**Computed values: ionisation energy, electron affinity and minimum direct gap of films with (11-20) faces**

In this example, SIESTA and vdW-DF-cx were used to calculate the ionisation energy, electron affinity and minimum direct gap for 13 films with (11-20) faces, and the results are collected in the table below. Before these calculations, the crystal structures had been relaxed with PBE.

| crystal | crystal structure | film | ionisation energy (eV) | electron affinity (eV) | minimum direct gap (eV) |
|---|---|---|---|---|---|
| ZnBe3Te2S2(11-20) | R3m | 3.8 Å | 6.088 | 2.813 | 3.3 |
| Zn2CdHgS4(11-20) | P3m1 | 4.0 Å | 5.925 | 3.420 | 2.5 |
| CdHgSeS(11-20) | P3m1 | 4.3 Å | 5.884 | 3.811 | 2.1 |
| AlN(11-20) | wurtzite | 7.8 Å | 5.714 | 2.967 | 2.7 |
| AlBN2(11-20) | P3m1 | 5.7 Å | 5.355 | 2.956 | 2.5 |
| ZnSiN2(11-20) | R3m | 9.2 Å | 5.347 | 4.142 | 1.2 |
| Ga2InAs3(11-20) | P3m1 | 4.2 Å | 5.209 | 3.583 | 1.9 |
| Ga3AsP2(11-20) | P3m1 | 5.9 Å | 5.204 | 4.772 | 0.7 |
| GaInN2(11-20) | R3m | 8.5 Å | 5.179 | 4.576 | 0.6 |
| CsRbICl(11-20) | R3m | 7.7 Å | 4.775 | 1.190 | 3.6 |
| InCuO2(11-20) | R-3m | 10.1 Å | 4.659 | 4.446 | 0.2 |
| Al4SiC2(11-20) | R-3m | 7.1 Å | 4.072 | 3.791 | 0.6 |
| BaSrO2(11-20) | R-3m | 5.7 Å | 1.806 | 0.851 | 1.0 |

A quick scan shows that the electron affinity ranges from 0.851 eV for BaSrO2(11-20) up to 4.772 eV for Ga3AsP2(11-20). Next, compare electron affinity and minimum direct gap. In this table, a larger electron affinity usually goes along with a smaller minimum direct gap.

Exceptions do occur, such as Zn2CdHgS4(11-20) compared with BaSrO2(11-20). With 3.420 eV against 0.851 eV, Zn2CdHgS4(11-20) has the larger electron affinity, but its minimum direct gap (2.5 eV) is larger than that of BaSrO2(11-20) (1.0 eV). Splitting the table into two groups helps. Those that contain gallium, 3 crystals in all, average 4.310 eV in electron affinity, compared with 3.039 eV for the rest. Compare CdHgSeS(11-20) and Al4SiC2(11-20): their electron affinity is nearly the same (3.811 eV and 3.791 eV), but their minimum direct gap differs clearly (2.1 eV and 0.6 eV).